## Crystals with the bcc structure compared by density of states near the Fermi level, Fermi velocity, lattice parameter a and density

Here we collect calculated density of states near the Fermi level, Fermi velocity, lattice parameter a and density for 11 crystals with the bcc structure. The calculations used PBE and were run in Quantum ESPRESSO 7.5. Keep in mind that volumes from PBE tend to be slightly larger than measured ones, which makes the densities slightly too low.

| crystal | DOS within 0.2 eV of the Fermi level (states/eV per atom) | mean Fermi velocity (×10⁵ m/s) | a (Å) | density (g/cm³) |
|---|---|---|---|---|
| Ir | 1.480 | 4.477 | 3.11 | 21.2 |
| Hg | 0.195 | 9.726 | 3.85 | 11.7 |
| Pd | 1.345 | 4.547 | 3.14 | 11.4 |
| Tc | 1.437 | 5.710 | 3.08 | 11.1 |
| Bi | 0.678 | 13.143 | 3.98 | 11.0 |
| Fe | 0.956 | 3.899 | 2.84 | 8.1 |
| Sb | 0.636 | 13.965 | 3.79 | 7.4 |
| Sn | 0.600 | 14.267 | 3.81 | 7.1 |
| La | 2.987 | 2.813 | 4.24 | 6.1 |
| Ti | 2.313 | 2.939 | 3.25 | 4.6 |
| Mg | 0.430 | 11.319 | 3.58 | 1.8 |

Of all the crystals listed, Sn has the highest Fermi velocity, at 14.267 ×10⁵ m/s. The lowest value belongs to La, at 2.813 ×10⁵ m/s. Crystals with a higher Fermi velocity mostly have a lower density of states near the Fermi level, though this is a tendency and not a strict rule. Compare Sb with Hg. Although Sb has the higher Fermi velocity (13.965 ×10⁵ m/s versus 9.726 ×10⁵ m/s), its density of states near the Fermi level of 0.636 states/eV per atom is higher than the 0.195 states/eV per atom of Hg.